# Table of density, volume per atom and formation energy for crystals that contain palladium

Using SIESTA with vdW-DF-C09, density, volume per atom and formation energy were calculated for 17 crystals that contain palladium. The table gives the results. Mean atomic mass follows from the chemical formula alone and is given for comparison. Some of these crystals exist only on paper. Calculations like these cannot say which ones can be made.

| crystal | structure | density (g/cm³) | mean atomic mass (u) | volume per atom (Å³) | formation energy (eV/atom) |
|---|---|---|---|---|---|
| Li2PdH2 | I4/mmm | 4.192 | 24.5 | 9.69 | -0.477 |
| Na4CuPdF8 | P-1 | 3.882 | 29.6 | 12.65 | -2.322 |
| FeNiPd2 | P2/m | 10.428 | 81.8 | 13.03 | 0.030 |
| PdSi | P2_13 | 7.784 | 67.3 | 14.35 | -0.427 |
| CoPdRu2Si8 | R3m | 5.560 | 49.3 | 14.74 | -0.300 |
| PdP2 | I4/mmm | 6.220 | 56.1 | 14.98 | 0.158 |
| Pd3Pt2IrGe3 | Pm | 13.564 | 124.4 | 15.23 | -0.349 |
| CoCuPdSn | P3m1 | 9.048 | 86.9 | 15.95 | 0.240 |
| PdSi2 | fluorite | 5.503 | 54.2 | 16.35 | -0.183 |
| In2CuAg4Pd | Pmm2 | 10.148 | 103.9 | 17.00 | -0.088 |
| PdAs2 | I4/mmm | 7.975 | 85.4 | 17.79 | -0.052 |
| LaPd5 | P6/mmm | 10.362 | 111.8 | 17.92 | -0.551 |
| NiCu2PdSn4 | P-3m1 | 8.551 | 95.9 | 18.62 | -0.155 |
| La2Al4Ag3Pd3 | Amm2 | 7.474 | 85.7 | 19.04 | -0.588 |
| NiAg2PdSn4 | P-3m1 | 8.604 | 107.0 | 20.64 | -0.136 |
| In2NiPdSn4 | P-3m1 | 7.808 | 108.7 | 23.12 | -0.165 |
| AuPdBi8 | C222 | 11.483 | 197.5 | 28.56 | -0.029 |

The density ranges from 3.882 g/cm³ for Na4CuPdF8 to 13.564 g/cm³ for Pd3Pt2IrGe3. The density mostly follows the mean atomic mass: the higher the one, the higher the other, with some exceptions.

Not every pair fits. In2NiPdSn4 has 108.7 u for the mean atomic mass and FeNiPd2 has 81.8 u, but the density of In2NiPdSn4 (7.808 g/cm³) is lower than that of FeNiPd2 (10.428 g/cm³). More room per atom (23.12 Å³ against 13.03 Å³) makes In2NiPdSn4 less dense than FeNiPd2, even though its atoms are heavier. That follows from density being mean atomic mass divided by volume per atom. Splitting the table, the 3 crystals that contain silicon give a mean density of 6.282 g/cm³, and the remaining ones 8.553 g/cm³.